## Calculated band gaps of crystals that contain phosphorus

In the following table I have gathered the band gaps of 18 crystals that contain phosphorus, which were obtained from PBE calculations carried out in GPAW. All calculations were done on structures that had previously been relaxed with LDA. While the other values come from the calculations, the mean atomic mass is fixed by the formula of each crystal.

| crystal | structure | band gap (eV) | mean atomic mass (u) |
|---|---|---|---|
| GaPO4 | C222_1 | 4.792 | 27.45 |
| Cs2Zn2B2AsP3O16 | P1 | 4.624 | 32.39 |
| NaAg2PS4 | P-42_1m | 1.461 | 49.74 |
| Ga4AsP3 | Amm2 | 1.378 | 55.84 |
| AlInAsP | Pm | 1.044 | 61.92 |
| ZnSnP2 | I-42d | 1.034 | 61.51 |
| YZn3As2P | P-6m2 | 0.685 | 66.55 |
| In3AsP2 | P6_3mc | 0.439 | 80.22 |
| Ga6Sb2As3P | Pmm2 | 0.433 | 76.47 |
| AlInSbP | Pm | 0.245 | 73.63 |
| AlIn4SbAsP3 | Pm | 0.000 | 77.59 |
| HfP | NiAs type | 0.000 | 104.73 |
| NbP | rock salt | 0.000 | 61.94 |
| In4Sb2AsP | Ama2 | 0.000 | 101.09 |
| VP | NiAs type | 0.000 | 40.96 |
| In2SbP | P3m1 | 0.000 | 95.59 |
| In2SbP | Cm | 0.000 | 95.59 |
| AlInBiP | Pm | 0.000 | 95.44 |

The mean atomic mass and the band gap appear to be inversely linked, since a higher mean atomic mass generally comes with a smaller band gap in this set. When In3AsP2 and VP are compared, the tendency is reversed: In3AsP2 has the higher mean atomic mass, 80.22 u against 40.96 u, yet its band gap is larger, 0.439 eV against 0.000 eV. In the series AlInAsP 1.044 eV, AlInSbP 0.245 eV, AlInBiP 0.000 eV, only one element changes as it moves down a group of the periodic table, and the band gap falls at each step. The mean band gap of the other crystals is 0.635 eV, while the 3 that contain gallium reach a mean of 2.201 eV.